## Calculated minimum direct gap, surface energy, electron affinity and mean nearest-neighbour distance of films that contain zinc

Below are the minimum direct gap, surface energy, electron affinity and mean nearest-neighbour distance of 11 films that contain zinc. All values come from r2SCAN calculations run in the unnamed plane-wave code.

```
crystal           crystal structure   film  minimum direct gap (eV)  surface energy (J/m²)  electron affinity (eV)  mean nearest-neighbour distance (Å)
InGaZnO4(11-20)                 R3m  6.6 Å                    2.227                  1.213                    4.40                                1.932
MgZn4O5(110)                 I4/mmm  4.3 Å                    2.244                  0.882                    3.48                                2.109
ZnCdO2(110)                  P4/mmm  4.6 Å                    2.111                  0.649                    4.32                                2.135
ZrZnN2(11-20)                  P3m1  9.8 Å                    2.697                  1.573                    1.94                                1.971
MgZnO2(11-20)                  P3m1  9.9 Å                    2.600                  1.345                    3.24                                1.925
Sr2ZnBiP(010)                P2_1/m  8.9 Å                    1.142                  0.781                    2.98                                2.591
Zn2CdHg2Te5(010)               Imm2  6.7 Å                    1.310                  0.247                    3.85                                2.706
TaZn2N3(100)                 Cmc2_1  4.9 Å                    2.786                  1.175                    3.25                                1.917
Mg2ZnO3(11-20)                P-3m1  6.0 Å                    1.874                  2.127                    3.08                                1.991
Zn5Te4Se(11-20)                 R3m  8.5 Å                    2.235                  0.299                    3.31                                2.540
MgZnSe2(10-10)                 R-3m  7.7 Å                    0.810                  0.661                    4.49                                2.452
```

Of all the crystals listed, TaZn2N3(100) has the largest minimum direct gap at 2.786 eV, while MgZnSe2(10-10) has the smallest at 0.810 eV. On the whole, the minimum direct gap goes down as the mean nearest-neighbour distance goes up: where the mean nearest-neighbour distance is larger, the minimum direct gap is mostly smaller.

The trend does not hold for Zn5Te4Se(11-20) and Mg2ZnO3(11-20). The mean nearest-neighbour distance is 2.540 Å for Zn5Te4Se(11-20) and 1.991 Å for Mg2ZnO3(11-20), while the minimum direct gap is 2.235 eV for Zn5Te4Se(11-20), which is larger than the 1.874 eV of Mg2ZnO3(11-20). A further exception shows up for MgZn4O5(110) and InGaZnO4(11-20). With 2.109 Å against 1.932 Å, MgZn4O5(110) has the larger mean nearest-neighbour distance of the two, while its minimum direct gap (2.244 eV) is larger than that of InGaZnO4(11-20) (2.227 eV). The mean nearest-neighbour distance barely differs between ZrZnN2(11-20) (1.971 Å) and Mg2ZnO3(11-20) (1.991 Å), yet the minimum direct gap is 2.697 eV for the first and 1.874 eV for the second.